Calculations with PBE in the unnamed plane-wave code give the mean nearest-neighbour distance, density of states near the Fermi level, work function and surface energy of the 8 films that contain tantalum shown in the table.

```json
[
  {"crystal": "LiZrTa(10-10)", "crystal structure": "P6_3/mmc", "film": "8.2 Å", "mean nearest-neighbour distance (Å)": 2.688, "DOS within 0.2 eV of the Fermi level (states/eV per atom)": 0.9, "work function (eV)": 3.5, "surface energy (J/m²)": 1.323},
  {"crystal": "TaVC2(110)", "crystal structure": "P4/mmm", "film": "4.3 Å", "mean nearest-neighbour distance (Å)": 2.070, "DOS within 0.2 eV of the Fermi level (states/eV per atom)": 0.5, "work function (eV)": 3.6, "surface energy (J/m²)": 1.566},
  {"crystal": "ZrTa3C4(010)", "crystal structure": "P2_1/m", "film": "8.0 Å", "mean nearest-neighbour distance (Å)": 2.156, "DOS within 0.2 eV of the Fermi level (states/eV per atom)": 0.4, "work function (eV)": 3.7, "surface energy (J/m²)": 3.264},
  {"crystal": "ZrTaN2(11-20)", "crystal structure": "P-6m2", "film": "7.7 Å", "mean nearest-neighbour distance (Å)": 2.123, "DOS within 0.2 eV of the Fermi level (states/eV per atom)": 0.6, "work function (eV)": 3.9, "surface energy (J/m²)": 2.323},
  {"crystal": "Ta2C(001)", "crystal structure": "Fd-3m", "film": "8.8 Å", "mean nearest-neighbour distance (Å)": 2.157, "DOS within 0.2 eV of the Fermi level (states/eV per atom)": 0.7, "work function (eV)": 4.0, "surface energy (J/m²)": 2.315},
  {"crystal": "HfTa2C3(001)", "crystal structure": "Immm", "film": "4.8 Å", "mean nearest-neighbour distance (Å)": 2.211, "DOS within 0.2 eV of the Fermi level (states/eV per atom)": 0.7, "work function (eV)": 4.3, "surface energy (J/m²)": 3.829},
  {"crystal": "TaSi2SnC2(11-20)", "crystal structure": "P3m1", "film": "7.8 Å", "mean nearest-neighbour distance (Å)": 2.029, "DOS within 0.2 eV of the Fermi level (states/eV per atom)": 0.3, "work function (eV)": 4.4, "surface energy (J/m²)": 1.481},
  {"crystal": "TaTeS(001)", "crystal structure": "F-43m", "film": "5.3 Å", "mean nearest-neighbour distance (Å)": 2.540, "DOS within 0.2 eV of the Fermi level (states/eV per atom)": 0.5, "work function (eV)": 4.7, "surface energy (J/m²)": 0.320}
]
```

At one end of the surface energy range stands HfTa2C3(001) with 3.829 J/m². At the other end stands TaTeS(001) with 0.320 J/m². Within this set, the mean nearest-neighbour distance does not follow the surface energy in any clear way. Averaged over the 5 crystals that contain carbon, the surface energy is 2.491 J/m², compared with 1.322 J/m² for the remaining crystals.